The band gap, mean nearest-neighbour distance, shear modulus and density of states near the Fermi level shown here for 6 crystals that contain gallium were not measured but calculated, with rVV10 as implemented in the unnamed plane-wave code.

\begin{tabular}{lrrrrr}
\hline
crystal & structure & band gap (eV) & mean nearest-neighbour distance (Å) & shear modulus (GPa) & DOS within 0.2 eV of the Fermi level (states/eV per atom) \\
\hline
Ga2Fe2O5 & P-3m1 & 0.00 & 1.968 & 44.29 & 0.3 \\
Ga2CoS4 & P-3m1 & 0.00 & 2.312 & 22.29 & 0.2 \\
MnGa2S4 & P-3m1 & 0.00 & 2.323 & 20.50 & 0.2 \\
Ga2TeSe2 & R-3m & 0.00 & 2.654 & 9.66 & 0.3 \\
Ga2Te2Se & R-3m & 0.00 & 2.796 & 9.95 & 0.4 \\
Ga4BiSb3 & I4mm & 0.00 & 2.878 & 8.63 & 0.4 \\
\hline
\end{tabular}

The highest shear modulus in the table was found for Ga2Fe2O5 (44.29 GPa), the lowest for Ga4BiSb3 (8.63 GPa). A tendency was apparent for the shear modulus to be lower in crystals whose mean nearest-neighbour distance was larger. This did not hold for Ga2Te2Se and Ga2TeSe2. The mean nearest-neighbour distance of Ga2Te2Se, 2.796 Å, exceeded that of Ga2TeSe2, 2.654 Å, but the shear modulus of Ga2Te2Se was higher, at 9.95 GPa against 9.66 GPa.